Crystals of space group R-3m: minimum optical phonon frequency, mean nearest-neighbour distance and maximum zone-centre phonon frequency without LO shift

The following table brings together 10 crystals of space group R-3m, with minimum optical phonon frequency, mean nearest-neighbour distance and maximum zone-centre phonon frequency without LO shift for each, as calculated with rev-vdW-DF2 in the program VASP.

```
crystal   min. optical phonon at Γ (cm⁻¹)  mean nearest-neighbour distance (Å)  max. phonon at Γ, no LO shift (cm⁻¹)
Sb8Se9                              17.92                                2.868                                   197
As2Te2Se                            52.94                                2.829                                   214
MgTe                                59.98                                2.801                                   250
ZnCl2                              119.45                                2.473                                   251
NiCl2                              167.94                                2.384                                   261
CuS2                               115.47                                2.346                                   271
MgPbI4                            -129.46                                2.978                                   279
MgGa2Se4                            32.79                                2.435                                   310
MgAl2Se4                            39.81                                2.412                                   461
CuO2                               258.26                                1.940                                   475
```

As a rule, crystals with a larger mean nearest-neighbour distance here have a lower minimum optical phonon frequency, though the pattern is not without exceptions. The comparison between As2Te2Se and MgGa2Se4 breaks the pattern. The mean nearest-neighbour distance is 2.829 Å for As2Te2Se and 2.435 Å for MgGa2Se4, but the minimum optical phonon frequency of As2Te2Se, 52.94 cm⁻¹, is higher than the 32.79 cm⁻¹ found for MgGa2Se4. The mean nearest-neighbour distance spans a range from 1.940 Å for CuO2 up to 2.978 Å for MgPbI4.

Wherever the phonon frequencies in the table drop below zero, the negative value marks an imaginary frequency, so the structure in this form is not a stable one.